Minimum optical phonon frequency, maximum zone-centre phonon frequency without LO shift and density for a set of crystals that contain lutetium

The following table gathers calculated minimum optical phonon frequency, maximum zone-centre phonon frequency without LO shift and density for 12 crystals that contain lutetium. The calculations were performed in UPET at the PET-OMAD-S level. The mean atomic mass requires no calculation, being determined by the composition.

```
crystal      structure  min. optical phonon at Γ (cm⁻¹)  mean atomic mass (u)  max. phonon at Γ, no LO shift (cm⁻¹)  density (g/cm³)
Lu2ScZn9         P-3m1                            42.76                    82                                 217.2             7.94
LuYMg6          P4/mmm                            37.96                    51                                 218.7             3.50
LuMg6Sc          P-6m2                            75.53                    46                                 251.5             3.31
La4LuSc3Si4       C2/m                           −48.86                    81                                 320.3             5.49
Rb3Lu2P3          R-3m                           −41.41                    87                                 371.1             3.74
LuAlHgC2         P-4m2                          −137.28                    85                                 531.3             8.86
LuScIn2N4         P2/m                           117.10                    63                                 580.9             8.56
LuNbO4           P-4m2                          −119.33                    55                                 592.4             8.26
LuScGaN3          I4mm                           −69.10                    55                                 646.2             8.13
LuTaO4        I4_1/amd                           −64.58                    70                                 890.2             8.18
LuNi2B2C        I4/mmm                           109.17                    54                                1305.0             8.78
LuC2            I4/mmm                           297.65                    66                                1568.9             9.03
```

On the whole, crystals with a higher maximum zone-centre phonon frequency without LO shift also have a higher density, though the tendency is not without exceptions. Compare LuTaO4 with LuAlHgC2: the maximum zone-centre phonon frequency without LO shift is higher for LuTaO4 (890.2 cm⁻¹, against 531.3 cm⁻¹), whereas the density is lower (8.18 g/cm³, against 8.86 g/cm³). The maximum zone-centre phonon frequency without LO shift ranges from 217.2 cm⁻¹ for Lu2ScZn9 to 1568.9 cm⁻¹ for LuC2. Averaged over the 3 crystals that contain carbon, the maximum zone-centre phonon frequency without LO shift is 1135.1 cm⁻¹, compared with 454.3 cm⁻¹ for the others. Lu2ScZn9 and LuYMg6 have almost the same maximum zone-centre phonon frequency without LO shift (217.2 cm⁻¹ and 218.7 cm⁻¹), but clearly different densities: 7.94 g/cm³ and 3.50 g/cm³.

Negative entries in the table of phonon frequencies are to be read as imaginary frequencies. Their presence shows that the structure, as given, is not stable.